The following table contains band gaps for 10 crystals that contain scandium. The values were calculated with CP2K at the PBEsol level. The geometries used here had been relaxed with PBE. The column of mean atomic masses is taken from the formulas and does not stem from the calculations.

| crystal | band gap (eV) | mean atomic mass (u) |
|---|---|---|
| NaScNb2O6 (P4/mmm) | 0.0 | 35.0 |
| ScAlGaN3 (P3m1) | 1.3 | 30.6 |
| ScAlN2 (R-3m) | 0.7 | 25.0 |
| Sc2AlGa2N5 (I4mm) | 0.3 | 32.6 |
| Sc2GaBi3 (P-6m2) | 0.0 | 131.1 |
| ScGaInN3 (Imm2) | 1.0 | 45.3 |
| Y2Sc3AlN6 (Cm) | 0.2 | 35.3 |
| YSc3O6 (R3) | 4.2 | 32.0 |
| Y2Sc2InN5 (I4/mmm) | 0.2 | 45.3 |
| LuScAlN3 (I4mm) | 0.0 | 48.2 |

Crystals with a larger band gap tend to have a lower mean atomic mass. This tendency is not followed by ScGaInN3 and NaScNb2O6. Although ScGaInN3 has the larger band gap (1.0 eV against 0.0 eV), its mean atomic mass is higher (45.3 u against 35.0 u).

Measured band gaps are usually larger than those calculated with PBEsol.